The table below lists the density, band gap and mean nearest-neighbour distance of 15 crystals of space group C2, calculated with PBEsol in VASP 6.6.1. You do not need a calculation for the mean atomic mass: it is determined by the formula alone.

```
crystal         density (g/cm³)  band gap (eV)  mean nearest-neighbour distance (Å)  mean atomic mass (u)
Ga3In5S8                    4.7            0.3                               2.5187                    65
Ti2AlSi2Ge                  4.7            0.0                               2.5713                    42
KInP2Te7                    5.0            0.0                               2.6587                   101
Nb2ZnCdSe7                  5.2            0.3                               2.4162                    83
AlGaIn2Te2Se2               5.7            0.0                               2.6769                    92
Al3InHg2Te8                 5.9            0.8                               2.6766                   116
Ti2TaNbMo2Si12              6.0            0.0                               2.5299                    50
CdCuAgGeTe4                 6.1            0.0                               2.6088                   108
Cu2HgSnTe4                  6.7            0.0                               2.6110                   120
Hf3Si2Ge2SnO16              7.7            3.1                               1.7847                    46
ZrTiNb4N6                   7.8            0.0                               2.1441                    50
Cu5Sn                       9.3            0.0                               2.5875                    73
Ag5Sn                      10.4            0.0                               2.8945                   110
Ta4As3P                    12.2            0.0                               2.5591                   122
Au5Sn                      17.1            0.0                               2.8867                   184
```

In most cases, the crystals whose mean nearest-neighbour distance is larger are also those whose mean atomic mass is higher. AlGaIn2Te2Se2 and Ta4As3P go against this tendency. The mean nearest-neighbour distance is 2.6769 Å for AlGaIn2Te2Se2 and 2.5591 Å for Ta4As3P, so it is larger for AlGaIn2Te2Se2, but the mean atomic mass of AlGaIn2Te2Se2 is lower: 92 u compared with 122 u. Ti2AlSi2Ge (mean nearest-neighbour distance 2.5713 Å, mean atomic mass 42 u) and Cu2HgSnTe4 (mean nearest-neighbour distance 2.6110 Å, mean atomic mass 120 u) show that two crystals with nearly equal mean nearest-neighbour distance can differ clearly in mean atomic mass. Moving one element down its group does not shift the mean nearest-neighbour distance in a single direction, as the series Cu5Sn 2.5875 Å, Ag5Sn 2.8945 Å, Au5Sn 2.8867 Å shows.